Calculated density of states near the Fermi level and work function of films with (001) faces

Here are 10 films with (001) faces with their density of states near the Fermi level and work function, all calculated with revPBE in SIESTA. Before these calculations, PBEsol serves to relax the crystal structures.

| crystal | crystal structure | film | DOS within 0.2 eV of the Fermi level (states/eV per atom) | work function (eV) |
|---|---|---|---|---|
| NbIrSi(001) | Pnma | 14.5 Å | 0.6 | 4.0 |
| CoNiSi2(001) | P2_1 | 4.4 Å | 0.5 | 4.5 |
| AuPd2(001) | Cmcm | 4.0 Å | 1.3 | 5.0 |
| TiB(001) | Pnma | 9.1 Å | 0.7 | 3.2 |
| TiSiGe(001) | C2/c | 10.8 Å | 0.6 | 3.6 |
| Hf2NbN3(001) | Immm | 9.5 Å | 0.5 | 2.8 |
| VO2(001) | P4_2/mnm | 4.2 Å | 0.3 | 4.4 |
| NiSi(001) | Pnma | 11.0 Å | 0.4 | 4.2 |
| YSb(001) | rock salt | 12.2 Å | 0.1 | 3.8 |
| Si(001) | I4_1/amd | 16.5 Å | 0.4 | 4.2 |

In this table, the work function does not follow the density of states near the Fermi level in any clear way. Hf2NbN3(001) has the smallest work function, 2.8 eV, and AuPd2(001) the largest, 5.0 eV.